Crystals of space group R32: density, band gap and mean nearest-neighbour distance

The table lists the density, band gap and mean nearest-neighbour distance of 13 crystals of space group R32, calculated with r2SCAN in GPAW.

\begin{tabular}{lrrr}
\hline
crystal & density (g/cm³) & band gap (eV) & mean nearest-neighbour distance (Å) \\
\hline
Mg5Au & 4.4 & 0.0 & 3.0136 \\
Nb3Ga2W3 & 12.4 & 0.0 & 2.6028 \\
Ag3SBr & 6.3 & 0.7 & 2.5718 \\
Mg3Zn3Se4O2 & 4.4 & 0.0 & 2.2735 \\
Ta2MoN3 & 13.1 & 0.0 & 2.2013 \\
GaInO3 & 6.9 & 2.3 & 2.0333 \\
LaAl2BiO6 & 7.6 & 3.2 & 2.0158 \\
YAlO3 & 4.8 & 4.9 & 2.0097 \\
ScGaO3 & 5.0 & 4.5 & 2.0026 \\
SrAl2B2S7 & 2.0 & 2.8 & 1.9940 \\
AlInO3 & 6.0 & 3.3 & 1.9738 \\
CaHfAl2O6 & 6.2 & 4.5 & 1.9342 \\
SiO2 & 2.1 & 6.3 & 1.6226 \\
\hline
\end{tabular}

A larger band gap is, as a rule, accompanied by a smaller mean nearest-neighbour distance. YAlO3 and AlInO3 go against this tendency. The band gap of YAlO3 is larger (4.9 eV against 3.3 eV), yet its mean nearest-neighbour distance is larger: 2.0097 Å against 1.9738 Å. The same holds for Ag3SBr and Ta2MoN3: although the band gap of Ag3SBr is larger, at 0.7 eV against 0.0 eV for Ta2MoN3, the mean nearest-neighbour distance of Ag3SBr is larger, at 2.5718 Å against 2.2013 Å. The mean nearest-neighbour distance is largest for Mg5Au (3.0136 Å) and smallest for SiO2 (1.6226 Å). Some of these crystals exist only on paper. Calculations like these do not show whether they can be made.